I calculated the densities of states near the Fermi level of 11 crystals of space group Fm-3m with TPSS, using VASP, and the values are collected in the table below. The structures themselves come from an earlier relaxation with PBE. The column with the mean atomic mass is taken from the formula, not from the calculations.

| crystal | mean atomic mass (u) | DOS within 0.2 eV of the Fermi level (states/eV per atom) |
|---|---|---|
| Cs2AuPtF6 | 77.2 | 0.2 |
| Ba2TiTaO6 | 59.9 | 0.2 |
| Cs2AuPdF6 | 68.3 | 0.3 |
| Sc2AlFeO6 | 26.9 | 0.3 |
| Y2AlFeO6 | 35.7 | 0.4 |
| Cs2AgPdF6 | 59.4 | 0.4 |
| Ba2CaOsO6 | 60.1 | 0.5 |
| AlFeBi2O6 | 59.7 | 0.7 |
| La2AlFeO6 | 45.7 | 0.7 |
| Mn3Al | 47.9 | 0.8 |
| Cs2AuPtO6 | 75.4 | 1.2 |

As far as I can tell, knowing the mean atomic mass of a crystal in this set tells you little about its density of states near the Fermi level. The series Sc2AlFeO6 0.3 states/eV per atom, Y2AlFeO6 0.4 states/eV per atom, La2AlFeO6 0.7 states/eV per atom shows the density of states near the Fermi level growing steadily as the element moves down the group. The density of states near the Fermi level of Ba2TiTaO6 is 0.2 states/eV per atom and that of AlFeBi2O6 is 0.7 states/eV per atom, even though their mean atomic masses are nearly equal (59.9 u and 59.7 u).